**Crystals that contain potassium: minimum direct gaps**

For 8 crystals that contain potassium, the table gives minimum direct gaps. The values come from G0W0@PBE calculations run in VASP. The calculations start from structures already relaxed with PBE. Unlike the other columns, the mean atomic mass needs no calculation beyond the formula.

| crystal | structure | minimum direct gap (eV) | mean atomic mass (u) |
|---|---|---|---|
| K4SnS4 | P-43m | 3.498 | 45 |
| KTlCl2 | P-3m1 | 5.666 | 79 |
| KBH4 | F-43m | 9.627 | 9 |
| KHF2 | I4/mcm | 10.984 | 20 |
| KGaF4 | I-4m2 | 9.426 | 31 |
| KTlI2 | P-3m1 | 4.559 | 124 |
| KTlBr2 | P-3m1 | 5.071 | 101 |
| CsKF2 | P4/mmm | 8.283 | 53 |

On the whole, minimum direct gap runs against mean atomic mass: where the mean atomic mass is higher, the minimum direct gap tends to be smaller. KTlCl2 and K4SnS4 go against this: KTlCl2 has the higher mean atomic mass of the two (79 u against 45 u), yet its minimum direct gap is larger, 5.666 eV against 3.498 eV.

The minimum direct gap is largest for KHF2 and smallest for K4SnS4, at 10.984 eV and 3.498 eV respectively. For the 3 entries that contain fluorine, the mean minimum direct gap comes to 9.564 eV, while the rest come to 5.684 eV. KTlCl2 5.666 eV, KTlBr2 5.071 eV, KTlI2 4.559 eV: one element steps down its group, and the minimum direct gap goes down with each step.